The following values of the density, mean nearest-neighbour distance and density of states near the Fermi level refer to 11 crystals of space group R3m and were obtained from r2SCAN calculations performed with VASP 6.6.1. The mean atomic mass is included for reference. It is derived from the composition, not calculated. Calculations of this kind do not establish whether all of these crystals can be made, and some of them exist only on paper.

| crystal | density (g/cm³) | mean nearest-neighbour distance (Å) | DOS within 0.2 eV of the Fermi level (states/eV per atom) | mean atomic mass (u) |
|---|---|---|---|---|
| HfTa2Nb2C5 | 11.43 | 2.241 | 0.27 | 78.6 |
| Hf5AlSiC3 | 10.69 | 2.387 | 0.30 | 98.4 |
| Ti2Al3PtRu4 | 9.29 | 2.577 | 0.33 | 77.6 |
| ZrWSiC | 8.99 | 2.301 | 0.25 | 78.8 |
| TaVSiC | 8.81 | 2.220 | 0.88 | 68.0 |
| In2BiP | 6.15 | 2.655 | 0.10 | 117.4 |
| In5Sb4As | 5.57 | 2.778 | 0.04 | 113.6 |
| Ti3V2C2N3 | 5.53 | 2.086 | 0.44 | 31.2 |
| HfSi4Ge4C | 5.05 | 2.261 | 0.43 | 59.3 |
| AsP | 4.46 | 2.416 | 0.09 | 52.9 |
| AlGa3SbP5 | 3.85 | 2.385 | 0.34 | 51.3 |

The density of states near the Fermi level and the mean nearest-neighbour distance tend to move in opposite directions: where the density of states near the Fermi level is higher, the mean nearest-neighbour distance is mostly smaller. The tendency does not hold for Ti2Al3PtRu4 and ZrWSiC. With a density of states near the Fermi level of 0.33 states/eV per atom, Ti2Al3PtRu4 exceeds ZrWSiC (0.25 states/eV per atom) in this respect, but its mean nearest-neighbour distance of 2.577 Å is larger than that of ZrWSiC, which is 2.301 Å. AlGa3SbP5 is a further exception when compared with HfTa2Nb2C5. Its density of states near the Fermi level is higher (0.34 states/eV per atom, compared with 0.27 states/eV per atom for HfTa2Nb2C5), whereas its mean nearest-neighbour distance is larger (2.385 Å, compared with 2.241 Å).